**Crystals of two elements: mean nearest-neighbour distance and density**

The mean nearest-neighbour distance and density below are computed values. We got them with CHGNet 0.3.0 in the chgnet package, for 7 crystals of two elements. The mean atomic mass is just the formula, worked out. No calculation needed.

```
crystal	structure	mean atomic mass (u)	mean nearest-neighbour distance (Å)	density (g/cm³)
TiB2	P6/mmm	23.2	1.961	4.50
MgS	zinc blende	28.2	2.465	2.03
CrB	I4_1/amd	31.4	1.974	6.26
CuO2	Fd-3m	31.8	1.940	4.48
NiSb	NiAs type	90.2	2.617	8.52
WAs	I4_1md	129.4	2.558	13.04
RbAu	CsCl type	141.2	3.644	6.30
```

Which crystal has the highest density? That's WAs, at 13.04 g/cm³. The lowest belongs to MgS, at 2.03 g/cm³. Now compare the mean atomic mass with the density. A higher mean atomic mass mostly comes with a higher density. The trend isn't perfect. Compare MgS with TiB2. Mean atomic mass: 28.2 u and 23.2 u. Density: 2.03 g/cm³ and 4.50 g/cm³. So MgS has the higher mean atomic mass, but its density is lower. Look at the volume per atom. For MgS it is 23.05 Å³. For TiB2 it is 8.56 Å³. Density is mean atomic mass over volume per atom. So MgS ends up less dense, even with the heavier atoms.